## Fermi velocity and density of states near the Fermi level for a set of crystals of three elements

WC calculations in ABINIT 10.8.3 give the Fermi velocity and density of states near the Fermi level of the 9 crystals of three elements listed here. These calculations use structures previously relaxed with PBE. The mean atomic mass is not a calculated result but follows from the formula.

| crystal | structure | mean atomic mass (u) | mean Fermi velocity (×10⁵ m/s) | DOS within 0.2 eV of the Fermi level (states/eV per atom) |
|---|---|---|---|---|
| ZrSbS2 | Pmm2 | 69.28 | 3.8 | 0.6 |
| ZrWS2 | Pmm2 | 84.80 | 4.6 | 0.5 |
| Nb2CN | P4/mmm | 52.96 | 8.1 | 0.4 |
| NbAlC2 | R-3m | 35.98 | 6.7 | 0.2 |
| CoRu2Sn | Heusler | 94.95 | 1.7 | 1.6 |
| Hf2CN | P4/mmm | 95.75 | 9.0 | 0.2 |
| TaRu2Sn | Heusler | 125.45 | 2.0 | 1.2 |
| ZrTiSi2 | Pmm2 | 48.82 | 4.2 | 0.5 |
| HfWN2 | P-6m2 | 97.59 | 2.7 | 0.3 |

At 9.0 ×10⁵ m/s, the Fermi velocity of Hf2CN is the highest in the table. At 1.7 ×10⁵ m/s, that of CoRu2Sn is the lowest. As a rule, where the density of states near the Fermi level is higher, the Fermi velocity is lower. ZrWS2 and HfWN2 run against this: ZrWS2 has the higher density of states near the Fermi level (0.5 states/eV per atom against 0.3 states/eV per atom), yet its Fermi velocity is higher (4.6 ×10⁵ m/s against 2.7 ×10⁵ m/s). The 3 crystals that contain carbon have a mean Fermi velocity of 7.9 ×10⁵ m/s, the others one of 3.2 ×10⁵ m/s.